## Band gaps of crystals that contain tellurium

ABINIT 10.8.3 calculations at the AM05 level were carried out for 15 crystals that contain tellurium, and the resulting band gaps are tabulated below. All crystal structures had first been relaxed with PBE before the values were calculated. Mean atomic masses are obtained from the formulas alone and were not calculated.

| crystal | structure | band gap (eV) | mean atomic mass (u) |
|---|---|---|---|
| Zn2TeS | P3m1 | 0.22 | 73 |
| Mg2TeS | P3m1 | 1.51 | 52 |
| Zn6Te2SeS3 | P3m1 | 0.18 | 69 |
| SnTeO4 | Cmmm | 0.56 | 52 |
| Hg2TeS | P3m1 | 0.00 | 140 |
| Pb2TeS | P3m1 | 1.04 | 144 |
| SiTeO4 | Cmmm | 0.35 | 37 |
| Cs2Te | antifluorite | 1.93 | 131 |
| Ag2Te | antifluorite | 0.00 | 114 |
| Mg2ZnTe2S | P3m1 | 0.57 | 67 |
| Rb2Te | antifluorite | 1.97 | 100 |
| ZnPb2Te2S | P3m1 | 0.94 | 128 |
| HfTeO4 | Cmmm | 1.39 | 62 |
| K2Te | antifluorite | 2.22 | 69 |
| Na2Te | antifluorite | 2.08 | 58 |

For these crystals, the mean atomic mass cannot be judged from the band gap, as no clear trend is seen. Some of these crystals exist only on paper, and calculations of this kind do not show whether all of them can be made.